### Computed elastic constant C12, density and Poisson's ratio for crystals of space group Pm-3m

For 15 crystals of space group Pm-3m, the elastic constant C12, density and Poisson's ratio were obtained from PBEsol calculations in CP2K 2026.2 and are collected in the following table.

<table>
<tr><th>crystal</th><th>C12 (GPa)</th><th>density (g/cm³)</th><th>Poisson's ratio</th></tr>
<tr><td>LaRh3B</td><td>111.85</td><td>9.92</td><td>0.321</td></tr>
<tr><td>CdNi3C</td><td>139.05</td><td>8.94</td><td>0.345</td></tr>
<tr><td>Zr3TaC4</td><td>120.04</td><td>8.57</td><td>0.208</td></tr>
<tr><td>ZnNi3C</td><td>129.58</td><td>8.10</td><td>0.360</td></tr>
<tr><td>ScIn3N4</td><td>124.64</td><td>7.43</td><td>0.253</td></tr>
<tr><td>Zr3VC4</td><td>115.06</td><td>6.55</td><td>0.215</td></tr>
<tr><td>Ti3SnC</td><td>130.48</td><td>6.06</td><td>0.372</td></tr>
<tr><td>Ge</td><td>25.57</td><td>6.03</td><td>0.356</td></tr>
<tr><td>Sr3ZnO4</td><td>52.35</td><td>5.24</td><td>0.249</td></tr>
<tr><td>Ba3GaO</td><td>22.43</td><td>5.16</td><td>0.268</td></tr>
<tr><td>LaB6</td><td>25.89</td><td>4.75</td><td>0.210</td></tr>
<tr><td>Ti3AlC</td><td>77.50</td><td>4.25</td><td>0.241</td></tr>
<tr><td>Sr3AsBr3</td><td>8.01</td><td>4.01</td><td>0.242</td></tr>
<tr><td>Ca3AsBr3</td><td>11.36</td><td>3.56</td><td>0.234</td></tr>
<tr><td>Ca3ZnO</td><td>34.71</td><td>3.03</td><td>0.234</td></tr>
</table>

In most cases, the density is higher where the elastic constant C12 is higher. An exception is found for Ti3SnC and LaRh3B. The elastic constant C12 of Ti3SnC is higher (130.48 GPa against 111.85 GPa), yet its density is lower (6.06 g/cm³ against 9.92 g/cm³). An additional counterexample is provided by Ti3AlC relative to Ge. The higher elastic constant C12 is found for Ti3AlC (77.50 GPa, as opposed to 25.57 GPa), while the density of Ti3AlC, at 4.25 g/cm³, is lower than that of Ge at 6.03 g/cm³. The highest elastic constant C12 in the table is found for CdNi3C (139.05 GPa), and the lowest for Sr3AsBr3 (8.01 GPa).